**Density of states near the Fermi level and distance to the site's neighbours of point defects in crystals that contain silicon**

We consider 8 point defects in crystals that contain silicon. Their density of states near the Fermi level and distance to the site's neighbours were calculated with GPAW at the r2SCAN level and are listed below.

| crystal | crystal structure | defect | DOS within 0.4 eV of the Fermi level (states/eV per atom) | mean distance to neighbours (Å) |
|---|---|---|---|---|
| VSi2 | P6_422 | 16.7% Ti | 0.4 | 2.604 |
| Y2AlSi2 | Immm | 25% In | 0.4 | 2.734 |
| Pd2Si | P-62m | 16.7% Ga | 0.3 | 2.543 |
| TiVSi4 | P2_1/m | 12.5% Zn | 0.3 | 2.718 |
| Si3Sn | Pmma | 25% Ga | 0.1 | 2.548 |
| TiPdPt2Si4 | Pm | 25% Sb | 0.5 | 2.794 |
| MoSi4C5 | P3m1 | As-doped, cell of 40 atoms | 0.2 | 2.393 |
| Ru2SiGe | P4/mmm | 25% As | 0.2 | 2.579 |

The largest distance to the site's neighbours is found for TiPdPt2Si4 with 25% Sb and the smallest for As-doped MoSi4C5. In general, a higher density of states near the Fermi level goes together with a larger distance to the site's neighbours. An exception is Pd2Si with 16.7% Ga. Its density of states near the Fermi level of 0.3 states/eV per atom exceeds the 0.2 states/eV per atom of Ru2SiGe with 25% As, but its distance to the site's neighbours, 2.543 Å, is smaller than that of Ru2SiGe with 25% As, 2.579 Å.